Using UPET with PET-MAD-S 1.6+D3(BJ), we calculated the distance to the site's neighbours and change in volume per atom of 7 point defects in crystals that contain selenium. The table summarises these values.

```
crystal     crystal structure                      defect  mean distance to neighbours (Å)  change in volume (%)
InSe                      R3m                      25% Al                             2.54                 -4.39
GeSeS                    P3m1   N-doped, cell of 27 atoms                             1.95                 -2.15
Sb4Se3S3               P2_1/m                    6.25% Cd                             2.82                 -1.31
W2SeS3                   P3m1   N-doped, cell of 24 atoms                             2.03                 -1.25
Zr3Se4S2                   R3  As-doped, cell of 36 atoms                             2.63                 -0.17
HfSe2               CdI2 type                      25% In                             2.74                 -0.02
Mg3Zn3SeS5               P3m1  Li-doped, cell of 36 atoms                             2.43                  0.03
```

We find no clear connection between the change in volume per atom and the distance to the site's neighbours in these crystals. For the distance to the site's neighbours, the two extremes are Sb4Se3S3 with 6.25% Cd, at 2.82 Å, and N-doped GeSeS, at 1.95 Å.